## Computed distance to the site's neighbours and change in volume per atom for a set of point defects in crystals that contain niobium

We calculated the distance to the site's neighbours and change in volume per atom of 12 point defects in crystals that contain niobium with PBEsol in VASP. The results are collected in the table below.

```
crystal      crystal structure                      defect  mean distance to neighbours (Å)  change in volume (%)
Ba3SrNb2O9               P-3m1   K-doped, cell of 30 atoms                            2.968                  −0.6
Nb3Ir                    Pm-3n   W-doped, cell of 32 atoms                            2.953                  −0.4
Nb3Al2Mo3                 Pmm2                    12.5% Ge                            2.805                  −0.2
NbAl5                     R-3c   W-doped, cell of 36 atoms                            2.799                  −1.0
K2TaNbO6                    Pm                     16.7% P                            2.749                  32.4
YNbSi4                    Amm2  Sc-doped, cell of 30 atoms                            2.748                   1.1
TaNb3Sb2As2               Pmm2                     8.33% W                            2.710                  −0.5
TaNbC2                   P-6m2  Mo-doped, cell of 36 atoms                            2.225                  −0.6
TaNb3N4                   Pmm2                     8.33% V                            2.155                  −1.1
Nb2Si3C5                   R3m                      25% Ta                            2.054                   0.1
Ta2NbSbO10                  Cm                       10% N                            1.991                  −1.0
LuNbSi2O8                I-4m2  Ga-doped, cell of 36 atoms                            1.808                   1.9
```

- The largest change in volume per atom in the table belongs to K2TaNbO6 with 16.7% P (32.4 %), and the smallest to TaNb3N4 with 8.33% V (−1.1 %).
- The distance to the site's neighbours does not follow the change in volume per atom in any clear way for these crystals.
- For the 4 crystals that contain oxygen, the mean change in volume per atom is 8.2 %, compared with −0.3 % for the others.